The table below lists the distance to the site's neighbours, maximum gap near the Fermi level and change in volume per atom of 12 point defects in crystals that contain tantalum, which I calculated with PBE in VASP 6.6.1.

\begin{tabular}{lrrrrr}
\hline
crystal & crystal structure & defect & mean distance to neighbours (Å) & max. gap near the Fermi level (eV) & change in volume (\%) \\
\hline
TaNbO5 & P2/m & 10\% H & 1.929 & 2.63 & -1.564 \\
K2TaNbO6 & Fm-3m & Mo-doped, cell of 40 atoms & 1.974 & 1.24 & -0.648 \\
Ta3NbN4O4 & Cm & 8.33\% C & 2.001 & 1.31 & 0.600 \\
KLiTa2O6 & R3 & Nb-doped, cell of 40 atoms & 2.008 & 2.63 & 0.067 \\
LaTaO4 & Cmc2\_1 & 12.5\% N & 2.037 & 2.18 & 1.641 \\
Ba2LaTaO6 & R-3 & 16.7\% N & 2.062 & 2.16 & 1.828 \\
TaAlO4 & I4\_1md & Sn-doped, cell of 36 atoms & 2.093 & 2.38 & 2.933 \\
Ta3NbO10 & Pmm2 & W-doped, cell of 28 atoms & 2.126 & 1.64 & 0.076 \\
Li5TaO5 & C2/m & 20\% F & 2.153 & 3.72 & 2.769 \\
Ba2TaBiO6 & R-3 & Sn-doped, cell of 40 atoms & 2.294 & 0.57 & -1.258 \\
Li2TaNbO6 & R3 & Cd-doped, cell of 40 atoms & 2.363 & 3.07 & 2.978 \\
Ba2ScTaO6 & Amm2 & P-doped, cell of 30 atoms & 2.460 & 1.17 & 4.472 \\
\hline
\end{tabular}

P-doped Ba2ScTaO6 has the largest change in volume per atom in the table, 4.472 %, and TaNbO5 with 10% H has the smallest change in volume per atom, −1.564 %. Sorting by change in volume per atom roughly sorts by distance to the site's neighbours too, since larger changes in volume per atom tend to come with larger distances to the site's neighbours. I note LaTaO4 with 12.5% N against Sn-doped Ba2TaBiO6 as an exception: the change in volume per atom is 1.641 % vs. −1.258 %, so the change in volume per atom of LaTaO4 with 12.5% N is larger, while its distance to the site's neighbours, 2.037 Å, is smaller than the 2.294 Å I get for Sn-doped Ba2TaBiO6.